# Maximum zone-centre phonon frequency without LO shift, formation energy and band gap for crystals that contain sodium

This table gives the maximum zone-centre phonon frequency without LO shift, formation energy and band gap of 10 crystals that contain sodium. Every value was computed with LDA using SIESTA 5.4.2.

<table>
<tr><th>crystal</th><th>structure</th><th>max. phonon at Γ, no LO shift (cm⁻¹)</th><th>formation energy (eV/atom)</th><th>band gap (eV)</th></tr>
<tr><td>NaCaP</td><td>P-62m</td><td>307</td><td>-0.89</td><td>1.243</td></tr>
<tr><td>NaTlI2</td><td>P4/mmm</td><td>118</td><td>-1.24</td><td>1.591</td></tr>
<tr><td>NaO</td><td>P4_2/mmc</td><td>437</td><td>-0.93</td><td>0.000</td></tr>
<tr><td>NaLiTe2</td><td>P6_3/mmc</td><td>247</td><td>-0.70</td><td>0.000</td></tr>
<tr><td>NaAlS2</td><td>I-42d</td><td>469</td><td>-1.37</td><td>3.579</td></tr>
<tr><td>NaTaSe3</td><td>R3c</td><td>287</td><td>-0.73</td><td>0.634</td></tr>
<tr><td>Na3Bi</td><td>P6_3/mmc</td><td>193</td><td>-0.43</td><td>0.000</td></tr>
<tr><td>NaLiS2</td><td>P6_3/mmc</td><td>399</td><td>-1.09</td><td>1.084</td></tr>
<tr><td>NaLi5As2</td><td>P3m1</td><td>451</td><td>-0.71</td><td>0.762</td></tr>
<tr><td>NaCu2</td><td>cubic Laves</td><td>286</td><td>0.15</td><td>0.000</td></tr>
</table>

Band gap and formation energy tend to move in opposite directions here: where the band gap is larger, the formation energy is usually lower. For NaLi5As2 (band gap 0.762 eV, formation energy -0.71 eV/atom) and NaO (band gap 0.000 eV, formation energy -0.93 eV/atom), the tendency fails: the larger band gap belongs to NaLi5As2, yet its formation energy is higher.